# Values of formation energy and Fermi velocity for crystals that contain ruthenium

Each of the 10 crystals that contain ruthenium below is given with its formation energy and Fermi velocity. These were calculated with LAK in VASP.

```
crystal,structure,formation energy (eV/atom),mean Fermi velocity (×10⁵ m/s)
Al2NiRu,P4/mmm,-0.73,5.570
TaNbRu2,P4/mmm,-0.39,3.933
CoRuSiGe,P4mm,-0.01,2.925
AlRu,CsCl type,-0.75,5.696
AlCu2Ru,F-43m,-0.20,4.978
VRu,CsCl type,-0.33,3.148
TiRu,CsCl type,-0.89,7.085
TaCoIrRu,Pmmm,-0.32,3.821
CoIrRuW,Pmmm,-0.03,5.162
Al2CoRu,P4/mmm,-0.58,4.989
```

In general, the higher the Fermi velocity, the lower the formation energy. One exception is CoIrRuW against TaNbRu2. CoIrRuW has the higher Fermi velocity (5.162 ×10⁵ m/s against 3.933 ×10⁵ m/s), but its formation energy is higher: -0.03 eV/atom against -0.39 eV/atom. AlCu2Ru and VRu break the tendency too. AlCu2Ru has the higher Fermi velocity, 4.978 ×10⁵ m/s against 3.148 ×10⁵ m/s. Yet its formation energy is higher: -0.20 eV/atom against -0.33 eV/atom. The Fermi velocity is highest for TiRu (7.085 ×10⁵ m/s) and lowest for CoRuSiGe (2.925 ×10⁵ m/s).